The lattice parameter c and volume per atom of 10 crystals of space group P-1 that contain phosphorus were computed with MACE-MPA-0. MACE 0.3.16 was used for all runs, and the table shows the results.

| crystal | c (Å) | volume per atom (Å³) |
|---|---|---|
| Ca2MgP2H4O10 | 6.92 | 10.195 |
| NaZnP2HO7 | 6.83 | 11.361 |
| Zn2PHO5 | 6.62 | 11.388 |
| SrFe2P4O14 | 8.05 | 12.892 |
| BiSbP2O10 | 7.35 | 13.755 |
| MnP4 | 5.85 | 14.328 |
| CoCuP4 | 5.65 | 14.499 |
| CoCuAs2P2 | 5.82 | 15.859 |
| ZrHfCoP | 7.36 | 16.284 |
| Sr2ZrHfP4 | 8.05 | 23.000 |

The mean lattice parameter c is 6.28 Å for the 3 crystals that contain cobalt, and 7.10 Å for the others. The data give no clear trend between the lattice parameter c and the volume per atom.